Here 6 sulfur vacancies in crystals that contain sulfur appear with their gap between filled and empty levels and maximum shift of a host atom, each computed with PBEsol using CP2K.

| crystal | crystal structure | defect | gap between filled and empty levels (eV) | max. shift of a host atom (Å) |
|---|---|---|---|---|
| Pb4Se3S | Pmmm | S vacancy, cell of 31 atoms | 0.00 | 0.04 |
| Ge3TeSeS | P3m1 | S vacancy, cell of 23 atoms | 0.00 | 0.17 |
| SnPb3S4 | P4/mmm | S vacancy (next to 5 Pb and 1 Sn), cell of 31 atoms | 0.00 | 0.24 |
| ZnCd3SeS3 | P3m1 | S vacancy (site 2 of 3), cell of 31 atoms | 1.41 | 0.69 |
| SrBiS2F | – | S vacancy (5-fold site), sheet, cell of 19 atoms | 0.00 | 0.89 |
| LiHS | Pmc2_1 | S vacancy (site 2 of 2), cell of 23 atoms | 3.42 | 1.60 |

- The S vacancy in Pb4Se3S shows the smallest maximum shift of a host atom, 0.04 Å, and the S vacancy in LiHS the largest, 1.60 Å.
- A larger maximum shift of a host atom tends to go with a larger gap between filled and empty levels.
- The S vacancy in SrBiS2F breaks the pattern relative to the S vacancy in ZnCd3SeS3. Its maximum shift of a host atom is larger (0.89 Å against 0.69 Å), and still its gap between filled and empty levels is smaller (0.00 eV against 1.41 eV).
- We split the table: the 3 crystals that contain selenium average 0.30 Å in maximum shift of a host atom, the others 0.91 Å.